## Computed values of band gap, density and effective hole mass in crystals that contain silicon

The workflow computed band gap, density and effective hole mass for 7 crystals that contain silicon. It used PBE as the method and VASP as the program. The results are collected in the following table. The mean atomic mass is not a calculated result. It follows directly from the chemical formula.

```
crystal    structure  band gap (eV)  density (g/cm³)  mean atomic mass (u)  hole mass (mₑ)
HfCdSi2O7         C2            3.6            5.515                  41.7           2.622
HfSiO4          Pmmm            1.9            7.054                  45.1           2.407
Ni4SiGeO8      F-43m            0.8            5.542                  33.1           1.600
SiGe3O8         C2/m            1.9            5.565                  31.2           1.353
TiSiS4            P2            1.0            1.794                  34.0           1.002
ZrSiC2           R3m            1.0            4.419                  35.8           0.825
ZrSi2C3       P6_3mc            0.7            4.096                  30.6           0.314
```

The effective hole mass and the band gap mostly rise together. Where the effective hole mass is larger, the band gap is usually larger too. Compare Ni4SiGeO8 with TiSiS4. The effective hole mass is 1.600 mₑ for Ni4SiGeO8 and 1.002 mₑ for TiSiS4, so it is larger for Ni4SiGeO8. The band gap is 0.8 eV for Ni4SiGeO8 and 1.0 eV for TiSiS4, which is smaller for Ni4SiGeO8. Averaged over the 4 crystals that contain oxygen, the band gap is 2.0 eV. Averaged over the others, it is 0.9 eV. With PBE, calculated band gaps usually come out smaller than measured values.